Computed elastic constant C13, longitudinal speed of sound and Poisson's ratio of crystals that contain nitrogen

This data set lists the elastic constant C13, longitudinal speed of sound and Poisson's ratio of 15 crystals that contain nitrogen, all calculated with PBEsol in VASP 6.6.1.

```
crystal     structure  C13 (GPa)  longitudinal speed of sound (km/s)  Poisson's ratio
SrCa2AsN       P4/mmm      17.21                               5.799            0.177
MgGeN2           R-3m      54.93                               8.571            0.194
Ta2VN3          P-6m2     152.65                               7.399            0.211
WMoN2           P-3m1     243.01                               7.523            0.239
Y2ScAlN4         R-3m      96.34                               8.094            0.250
GaAl3N4         I-42m     155.48                               9.373            0.256
Ga3P2N          I-4m2      77.19                               6.306            0.258
Zr2Mo3N5        P-6m2     172.82                               7.978            0.275
V6CN2           P-31m     189.34                               8.717            0.285
AlGa5As2N4       P3m1      76.82                               5.853            0.292
Ti2MoN3        I4/mmm     140.77                               8.720            0.300
Al4P3N            R3m      56.83                               7.905            0.303
ScAlN2           P3m1     131.89                               8.637            0.330
BaHfN2         P4/nmm      78.34                               4.593            0.334
YGaN2            R-3m     100.02                               6.134            0.387
```

In this table, the elastic constant C13 and the Poisson's ratio show no clear relation to each other.